We calculated mean nearest-neighbour distance, surface energy, electron affinity and minimum direct gap for 6 films that contain tellurium. The method was r2SCAN+D4, and the program was the unnamed code.

| crystal | crystal structure | film | mean nearest-neighbour distance (Å) | surface energy (J/m²) | electron affinity (eV) | minimum direct gap (eV) |
|---|---|---|---|---|---|---|
| CdTe(10-10) | wurtzite | 4.0 Å | 2.765 | 0.3 | 3.362 | 2.17 |
| Mg2Zn3Te5(010) | R3m | 6.6 Å | 2.635 | 0.4 | 3.286 | 2.57 |
| ZnBe3TeSe2S(010) | Cm | 15.2 Å | 2.206 | 0.8 | 3.788 | 2.11 |
| LaBiTeO2(100) | I4mm | 6.1 Å | 2.446 | 1.1 | 4.222 | 0.38 |
| BeTe(110) | zinc blende | 13.9 Å | 2.409 | 0.6 | 3.527 | 2.57 |
| ZnTe(110) | zinc blende | 13.1 Å | 2.602 | 0.4 | 3.201 | 2.19 |

On the whole, the minimum direct gap drops as the electron affinity rises. BeTe(110) and ZnTe(110) go against the tendency. The electron affinity is larger for BeTe(110), at 3.527 eV against 3.201 eV. Its minimum direct gap is still larger, at 2.57 eV against 2.19 eV.